The table lists 6 silver vacancies in crystals that contain oxygen. For each, it gives the defect formation energy, outward shift of the neighbours and maximum shift of a host atom. The values were calculated with PBEsol in the unnamed code.

| crystal | crystal structure | defect | defect formation energy (eV) | mean outward shift of neighbours (Å) | max. shift of a host atom (Å) |
|---|---|---|---|---|---|
| Ag2CO3 | P2_1/m | Ag vacancy, cell of 35 atoms | 0.0 | 0.0 | 0.48 |
| Ag2BiO3 | Pc | Ag vacancy (site 1 of 4), cell of 23 atoms | 0.8 | 0.2 | 0.32 |
| BaAg2O2 | I4_1/amd | Ag vacancy, cell of 29 atoms | 1.1 | 0.2 | 0.31 |
| Cu3AgO2 | R-3m | Ag vacancy, cell of 23 atoms | 0.4 | -0.2 | 0.23 |
| Ag2GeO3 | Pmmn | Ag vacancy, cell of 23 atoms | 0.9 | 0.1 | 0.16 |
| In2Ag3BiO6 | C2/m | Ag vacancy (site 2 of 2), cell of 35 atoms | 1.0 | 0.1 | 0.15 |

A higher defect formation energy generally went with a larger outward shift of the neighbours. This was a tendency, not a strict rule. An exception appeared with the Ag vacancy in In2Ag3BiO6. Its defect formation energy of 1.0 eV exceeded the 0.8 eV of the Ag vacancy in Ag2BiO3. Its outward shift of the neighbours of 0.1 Å was nonetheless smaller than that of the Ag vacancy in Ag2BiO3, which was 0.2 Å. The Ag vacancy in BaAg2O2 had the highest defect formation energy in the table, 1.1 eV. The Ag vacancy in Ag2CO3 had the lowest, 0.0 eV. Neutral defects were used. Each energy counted atoms as exchanged with the pure elements.